**Crystals of two elements: product of resistivity and mean free path, c-axis Drude plasma energy and density of states near the Fermi level**

For 12 crystals of two elements the calculated product of resistivity and mean free path, c-axis Drude plasma energy and density of states near the Fermi level are given below. The calculations used r2SCAN and were run in the unnamed code.

```
crystal         resistivity × mean free path (×10⁻¹⁶ Ω m²)  c-axis Drude plasma energy (eV)  DOS within 0.2 eV of the Fermi level (states/eV per atom)
Nb2W3 (R-3m)                                         10.01                              6.0                                                       0.43
NiGe (P6/mmm)                                        10.36                              6.6                                                       0.61
TaMo5 (P4/mmm)                                        8.01                              7.0                                                       0.52
AlPt (R-3m)                                          10.63                              9.0                                                       0.25
Al3Cu (I4/mmm)                                        6.14                             10.2                                                       0.33
CaSi2 (R-3m)                                         49.76                              2.5                                                       0.19
ScC2 (P6/mmm)                                         7.11                              7.9                                                       0.33
Mo2N (rutile)                                        11.62                              4.9                                                       0.65
TiAl3 (P4/mmm)                                        9.64                              5.4                                                       0.71
RhRu (P4/nmm)                                         4.09                              8.2                                                       1.02
Zr2Ir (I4/mcm)                                       15.04                              3.3                                                       0.97
ZrH (P4_2/mmc)                                       14.24                              5.0                                                       0.45
```

In most pairs of crystals, the one with the higher c-axis Drude plasma energy has the smaller product of resistivity and mean free path. AlPt and TaMo5 go against this tendency. AlPt has the higher c-axis Drude plasma energy (9.0 eV against 7.0 eV), yet its product of resistivity and mean free path is larger (10.63 ×10⁻¹⁶ Ω m² against 8.01 ×10⁻¹⁶ Ω m²). Of all entries, CaSi2 shows the largest product of resistivity and mean free path (49.76 ×10⁻¹⁶ Ω m²) and RhRu the smallest (4.09 ×10⁻¹⁶ Ω m²).